The following table holds the ionisation energy and band gap of 10 sheets that contain tungsten. Each value was obtained from an LDA calculation in PySCF. The crystal structures had been relaxed beforehand with a different method, r2SCAN+D3(BJ).

| crystal | form | ionisation energy (eV) | band gap (eV) |
|---|---|---|---|
| WTeSe | 2 layers | 4.28 | 0.804 |
| WSeS | 4 layers | 4.47 | 0.944 |
| WMoSe3S | 2 layers | 4.90 | 1.146 |
| WMoTe2S2 | 3 layers | 4.99 | 1.018 |
| WS2 | 4 layers | 5.06 | 1.152 |
| WMoSe4 | 2 layers | 5.10 | 1.178 |
| WMoS4 | 2 layers | 5.42 | 1.213 |
| W2SeS3 | single layer | 5.52 | 1.822 |
| WS3 | single layer | 5.73 | 1.223 |
| W2MoS6 | single layer | 6.02 | 1.711 |

The band gap and the ionisation energy mostly rise together in this table. WMoSe3S and WMoTe2S2 form an exception. The band gap of WMoSe3S (1.146 eV) is larger than that of WMoTe2S2 (1.018 eV). Even so, the ionisation energy of WMoSe3S (4.90 eV) is lower than that of WMoTe2S2 (4.99 eV). Among these crystals, W2SeS3 reaches the largest band gap. The crystal with the smallest band gap is WTeSe.